**Computed surface energy and mean nearest-neighbour distance of selected films that contain lanthanum**

The table below lists the surface energy and mean nearest-neighbour distance of 17 films that contain lanthanum, calculated with PET-OMAD-S in UPET 0.3.1.

| crystal | crystal structure | film | surface energy (J/m²) | mean nearest-neighbour distance (Å) |
|---|---|---|---|---|
| LaHg2(11-20) | P6/mmm | 7.5 Å | 0.837 | 3.069 |
| Ba2LaNbO6(010) | C2/m | 9.1 Å | 0.950 | 2.148 |
| La2Bi(100) | I4/mmm | 6.9 Å | 0.611 | 3.317 |
| La4S3N2(100) | Pnnm | 10.2 Å | 0.634 | 2.543 |
| LaNbO4(001) | I4_1/a | 5.9 Å | 0.336 | 1.945 |
| LaSbTe(100) | P4/nmm | 6.5 Å | 0.755 | 3.126 |
| LaSeF(11-20) | P6_3/mmc | 4.2 Å | 0.225 | 2.545 |
| LaPd2Ge2(100) | I4/mmm | 4.3 Å | 1.095 | 2.534 |
| LaAu(010) | Cmcm | 11.4 Å | 0.608 | 3.129 |
| LaCu2Si2(100) | I4/mmm | 6.2 Å | 1.365 | 2.492 |
| LaInO3(100) | Pnma | 11.9 Å | 0.880 | 2.187 |
| LaCuTeO(100) | P4/nmm | 6.3 Å | 0.555 | 2.425 |
| LaAl3Au(100) | I4mm | 6.5 Å | 1.135 | 2.671 |
| LaGa2(11-20) | P6/mmm | 10.7 Å | 0.914 | 2.746 |
| LaTe(001) | rock salt | 9.6 Å | 0.329 | 3.118 |
| LaIr2As2(110) | P4/nmm | 8.7 Å | 0.920 | 2.574 |
| LaAu2(10-11) | P6/mmm | 5.4 Å | 0.754 | 2.860 |

Of all entries, LaSeF(11-20) has the lowest surface energy at 0.225 J/m², and LaCu2Si2(100) the highest at 1.365 J/m². The mean nearest-neighbour distance does not follow the surface energy in any clear way here.